The table below lists the electron affinity and minimum direct gap of 12 films with (100) faces, as calculated with PBE in SIESTA 5.4.2.

```
crystal,crystal structure,film,electron affinity (eV),minimum direct gap (eV)
Al2O3(100),–,"12 Å, Al at the surface",2.7,4.353
LaNbSi2O8(100),I-4m2,6.9 Å,4.7,2.490
Hf2SO3(100),–,"10 Å, S at the surface",4.4,1.965
ScInO3(100),C2/m,11.5 Å,4.2,1.945
LiAg3Cl4(100),C2/m,12.8 Å,4.2,1.936
Zn4CdTe5(100),I-4m2,8.9 Å,3.4,1.796
GaInO3(100),C2/m,19.4 Å,5.1,1.469
WO3(100),P4/ncc,10.7 Å,7.1,1.352
La4S3N2(100),Pnnm,10.2 Å,3.1,1.309
Sc2Al3GaN6(100),C2/m,9.1 Å,2.8,0.881
In3Sb2As(100),I-4m2,6.9 Å,4.1,0.649
Pd2TeSe3(100),P2_1,12.1 Å,4.3,0.614
```

At the extremes of the table are Al2O3(100), whose minimum direct gap of 4.353 eV is the largest minimum direct gap listed, and Pd2TeSe3(100), whose minimum direct gap of 0.614 eV is the smallest minimum direct gap. The table offers no clear connection between the minimum direct gap of a crystal and its electron affinity. A mean minimum direct gap of 2.262 eV is found for the 6 crystals that contain oxygen, as against 1.198 eV for the rest of the table.